Calculated maximum gap near the Fermi level and change in volume per atom of point defects in crystals that contain molybdenum

Using VASP 6.6.1, I obtained the maximum gap near the Fermi level and change in volume per atom of 8 point defects in crystals that contain molybdenum at the r2SCAN+rVV10 level. These calculated values are listed in the table.

| crystal | crystal structure | defect | max. gap near the Fermi level (eV) | change in volume (%) |
|---|---|---|---|---|
| WMoTeSe3 | P3m1 | In-doped, cell of 24 atoms | 0.518 | 3.616 |
| Mo4Te5S3 | Cm | I-doped, cell of 24 atoms | 0.371 | 2.735 |
| MoO3 | Pnma | 25% Zr | 0.883 | 0.366 |
| Mo2Te3S | Imm2 | 8.33% Bi | 0.216 | 0.132 |
| MoTeS | P-6m2 | As-doped, cell of 24 atoms | 0.270 | −0.323 |
| Mo2Te3Se | Pmm2 | Sb-doped, cell of 24 atoms | 0.587 | −0.546 |
| Mo4Te7Se | P3m1 | 4.76% Sb | 0.223 | −1.091 |
| MoSeS | R3m | 25% Cl | 0.702 | −1.935 |

The change in volume per atom and the maximum gap near the Fermi level show no consistent relation across these crystals.